## Comparing electronic permittivity and band gap across crystals that contain silver

Here we have calculated the electronic permittivity and band gap for 6 crystals that contain silver, using r2SCAN+D3(BJ)-ATM as the method and the unnamed code as the program, and collected the results in a table. It is important to know that the atomic positions and cell shapes came from an earlier relaxation with r2SCAN. The values of mean atomic mass are not outcomes of the calculations but follow from the formula of each crystal.

```
crystal,structure,electronic relative permittivity,mean atomic mass (u),band gap (eV)
CuAg2C3S3N3,Cm,3.74,37.79,2.38
GaCd2AgS4,I-42m,5.81,66.33,1.45
InAgS2,R-3m,6.26,71.70,1.42
BeAg2GeS4,I-4,6.45,53.20,1.96
Ga2InAg3S6,C2/m,7.00,64.19,1.40
AgGaS2,R-3m,7.36,60.43,1.24
```

Reading down the column, we find that the band gap is largest for CuAg2C3S3N3, at 2.38 eV, and smallest for AgGaS2, at 1.24 eV. The band gap and the electronic permittivity generally move in opposite directions here: where the band gap is larger, the electronic permittivity is usually lower. The comparison of BeAg2GeS4 with GaCd2AgS4 goes against the trend. Although BeAg2GeS4 has the larger band gap of the two, 1.96 eV rather than 1.45 eV, its electronic permittivity is higher: 6.45 against 5.81. If we separate the crystals that contain gallium from the others, we find a mean band gap of 1.36 eV for these 3 and 1.92 eV for the remaining ones.